# Fluorine interstitials: gap between filled and empty levels and maximum atomic spin moment

This page collects calculated gap between filled and empty levels and maximum atomic spin moment for 12 fluorine interstitials. The calculations used PBEsol as implemented in GPAW 26.7.0.

```
crystal     crystal structure                            defect  gap between filled and empty levels (eV)  max. spin moment of an atom (μB)
Ge3N4                   I-43d  F interstitial, cell of 29 atoms                                     0.000                               0.0
Ge2BiSbTe5                 Cm  F interstitial, cell of 37 atoms                                     0.000                               0.1
CoF2                 P4_2/mnm  F interstitial, cell of 25 atoms                                     0.000                               2.7
Rb4MoS4                 P-43m  F interstitial, cell of 37 atoms                                     0.000                               1.1
VO2                      Pnma  F interstitial, cell of 25 atoms                                     0.000                               1.1
CdSnO3                    R3c  F interstitial, cell of 41 atoms                                     0.057                               0.1
NiO                      R-3m  F interstitial, cell of 29 atoms                                     0.095                               1.3
Mg2SiGeO6                  Cm  F interstitial, cell of 31 atoms                                     0.182                               0.2
Hf2SiGeO8                 I-4  F interstitial, cell of 25 atoms                                     0.379                               0.2
GeO2                 P4_12_12  F interstitial, cell of 25 atoms                                     0.667                               0.4
TiO2                 P4_2/mnm  F interstitial, cell of 25 atoms                                     0.885                               0.3
NaF                 rock salt  F interstitial, cell of 33 atoms                                     1.360                               0.4
```

The gap between filled and empty levels varies without a clear pattern when the crystals are ordered by maximum atomic spin moment.